Listed below are the estimated Vickers hardness and formation energy of 17 crystals that contain aluminium, as calculated with MACE-MPA-0 in MACE.

```
crystal              estimated Vickers hardness (GPa)  formation energy (eV/atom)
Al3InSb2As2 (Amm2)                                3.8                     −0.2459
Al3GaSbAs3 (Pmm2)                                 4.5                     −0.3527
Al4SbAs3 (Amm2)                                   4.6                     −0.3820
Al2In3P5 (Imm2)                                   5.5                     −0.3863
AlGa2In3As6 (Cm)                                  3.7                     −0.2979
Al3Ga2InAs6 (P31m)                                4.5                     −0.3924
AlGa3Sb2P2 (Amm2)                                 4.9                     −0.2684
AlGa2InSb3P (Pm)                                  3.6                     −0.1683
Al3GaInAs2P3 (Pm)                                 5.6                     −0.4454
Al8P7N (R3m)                                      5.4                     −0.6198
Al2GaIn3Sb6 (P-4m2)                               3.1                     −0.1363
AlInAs2 (P-4m2)                                   4.0                     −0.3467
Al3As2P (Cmc2_1)                                  5.4                     −0.5335
Al4Ga3As3P4 (R3m)                                 6.1                     −0.4872
Al2Ga3SbP4 (R3m)                                  5.4                     −0.4149
Al3P2N (P3m1)                                     5.9                     −0.6467
AlGa2BSb4 (Cm)                                    3.8                      0.0577
```

The highest estimated Vickers hardness in the table belongs to Al4Ga3As3P4, with 6.1 GPa, and the lowest to Al2GaIn3Sb6, with 3.1 GPa. The formation energy and the estimated Vickers hardness tend to move in opposite directions: where the formation energy is higher, the estimated Vickers hardness is usually lower. This does not hold for Al3GaInAs2P3 and Al8P7N. The formation energy of Al3GaInAs2P3 is higher (−0.4454 eV/atom against −0.6198 eV/atom), but its estimated Vickers hardness of 5.6 GPa is higher than the 5.4 GPa of Al8P7N. The mean estimated Vickers hardness is 5.3 GPa for the 9 crystals that contain phosphorus and 4.0 GPa for all others. Whether all of these crystals can be made is not something these calculations answer. A few of them are known only on paper.